### Computed values of density of states near the Fermi level and maximum shift of a host atom for point defects in crystals that contain aluminium

Listed below are the calculated density of states near the Fermi level and maximum shift of a host atom of 8 point defects in crystals that contain aluminium. All values come from PBEsol calculations carried out in VASP 6.6.1.

| crystal | crystal structure | defect | DOS within 0.4 eV of the Fermi level (states/eV per atom) | max. shift of a host atom (Å) |
|---|---|---|---|---|
| AlGa3AsN3 | P3m1 | Ga vacancy (next to 3 N), cell of 31 atoms | 0.1 | 2.2 |
| Al2Ga2AsN3 | Pm | Al vacancy (3-fold site), cell of 31 atoms | 0.2 | 0.7 |
| Al10WMo | P312 | Al vacancy (site 3 of 5), cell of 47 atoms | 0.3 | 0.1 |
| Li5AlAgSn | R3m | Li vacancy (next to 3 Ag, 3 Al, 7 Li and 1 Sn), cell of 31 atoms | 0.3 | 0.2 |
| Al | P6_3/mmc | Al vacancy (site 2 of 2), cell of 35 atoms | 0.4 | 0.0 |
| TaAl | P4/mmm | Al-on-Ta antisite, cell of 32 atoms | 0.5 | 0.1 |
| Al4CoCu | P4/mmm | Co-on-Al antisite, cell of 24 atoms | 0.5 | 0.6 |
| Al3CuIrMo3 | P3m1 | Ir interstitial, cell of 33 atoms | 0.6 | 2.8 |

Within this table, the maximum shift of a host atom and the density of states near the Fermi level appear to be unrelated. Of all crystals listed, the Ir interstitial in Al3CuIrMo3 has the highest density of states near the Fermi level (0.6 states/eV per atom), while the Ga vacancy in AlGa3AsN3 has the lowest (0.1 states/eV per atom).